**Crystals of space group P-42m: calculated lattice parameter c, effective hole mass, volume per atom and density**

What follows is a table of 7 crystals of space group P-42m with their lattice parameter c, effective hole mass, volume per atom and density, each value calculated with PBE in CP2K.

| crystal | c (Å) | hole mass (mₑ) | volume per atom (Å³) | density (g/cm³) |
|---|---|---|---|---|
| Y2GaInN4 | 4.97 | 1.8 | 16.201 | 5.36 |
| YAl2InN4 | 4.92 | 1.4 | 13.716 | 4.75 |
| AlGaB2P4 | 5.22 | 0.3 | 16.007 | 3.14 |
| Al2GaInN4 | 4.60 | 0.5 | 12.225 | 5.00 |
| YGa2InN4 | 4.97 | 1.6 | 14.493 | 5.72 |
| YScAl2N4 | 4.78 | 2.5 | 13.416 | 3.77 |
| GaInB2N4 | 4.49 | 0.5 | 9.492 | 5.73 |

I looked for a link between the effective hole mass and the volume per atom, but within this table there is none that stands out.

Since PBE usually gives volumes slightly larger than measured, the densities it gives are slightly too low.